Calculated band gaps of crystals that contain tin

This table gives calculated band gaps for 9 crystals that contain tin. The method is PBE0@PBE, and the program is GPAW 26.7.0. The crystal structures had been relaxed with PBEsol before these calculations. The mean atomic mass is not a calculated result. It follows directly from the formula.

```
crystal,structure,mean atomic mass (u),band gap (eV)
HfSi2SnO8,Immm,40.1,5.18
GeSnO4,I-4m2,42.6,3.74
GeSn3O8,I-42m,46.4,3.25
ZrHf2SnO8,Immm,57.9,5.30
BaSrHfSnO6,P4/nmm,61.8,4.95
BaSrHfSnO6,P4_2/mmc,61.8,6.01
BaSn2PbO6,Pmm2,67.8,3.32
BaHf2SnO6,Pmm2,70.9,4.95
CsSnI3,Pnma,126.5,3.30
```

The band gap ranges from 3.25 eV for GeSn3O8 to 6.01 eV for BaSrHfSnO6 (P4_2/mmc). No clear connection between the mean atomic mass and the band gap appears among these crystals. Averaged over the 5 crystals that contain hafnium, the band gap is 5.28 eV. For the remaining crystals it is 3.40 eV.